The table lists the volume per atom and density of states near the Fermi level of 13 crystals with the cubic Laves structure, calculated with r2SCAN in VASP. Of the quantities in the table, the mean atomic mass alone is fixed by the formula and is not a calculated result.

```
crystal  volume per atom (Å³)  mean atomic mass (u)  DOS within 0.2 eV of the Fermi level (states/eV per atom)
ScCd2                   21.82                    90                                                       0.96
ScSn2                   25.73                    94                                                       1.17
ZrCo2                   13.33                    70                                                       1.21
YCo2                    15.36                    69                                                       0.96
CaLi2                   28.63                    18                                                       0.75
BaAl2                   25.58                    64                                                       0.52
Au2Bi                   21.56                   201                                                       0.22
ZrCr2                   14.87                    65                                                       0.62
ZnAu2                   18.87                   153                                                       0.33
CaIr2                   17.87                   142                                                       0.90
CaGa2                   20.37                    60                                                       0.43
HfHg2                   21.39                   193                                                       0.96
LaRh2                   18.68                   115                                                       0.46
```

- CaLi2 and ZrCo2 mark the two ends of the volume per atom range, at 28.63 Å³ and 13.33 Å³ respectively.
- The density of states near the Fermi level shows no systematic dependence on the volume per atom for these crystals.
- A similar volume per atom does not imply a similar density of states near the Fermi level: ScCd2 and Au2Bi agree closely in volume per atom (21.82 Å³ and 21.56 Å³), yet their densities of states near the Fermi level are 0.96 states/eV per atom and 0.22 states/eV per atom.